### Lattice parameter a and formation energy of crystals of space group Pmm2 that contain sulfur

The lattice parameter a and formation energy given here for 8 crystals of space group Pmm2 that contain sulfur were obtained by calculation, using PBE+D3(BJ) as implemented in VASP. The mean atomic mass needs no calculation. It is given by the formula of each crystal.

```
crystal   mean atomic mass (u)   a (Å)  formation energy (eV/atom)
InAuSeS                  105.7  4.2037                     -0.1176
GaAuSeS                   94.4  3.9981                     -0.0755
AlAuSeS                   83.7  3.9103                     -0.3026
ZrTaW2S8                  74.7  3.2650                     -1.0680
TaWSn2S8                  71.6  3.4081                     -0.5114
ReWMo2S8                  68.2  3.1367                     -0.8404
VW2MoS8                   64.3  3.1503                     -0.9704
TiSiS2                    35.0  3.2615                     -0.7472
```

Of all crystals in the table, InAuSeS has the largest lattice parameter a (4.2037 Å) and ReWMo2S8 the smallest (3.1367 Å). Crystals with a higher mean atomic mass mostly have a larger lattice parameter a as well, though not in every case. Compare ReWMo2S8 with TiSiS2. Although ReWMo2S8 has the higher mean atomic mass (68.2 u, against 35.0 u for TiSiS2), its lattice parameter a of 3.1367 Å is smaller than the 3.2615 Å of TiSiS2. Among the crystals, 3 contain selenium. Their mean lattice parameter a is 4.0374 Å, compared with 3.2443 Å for the others.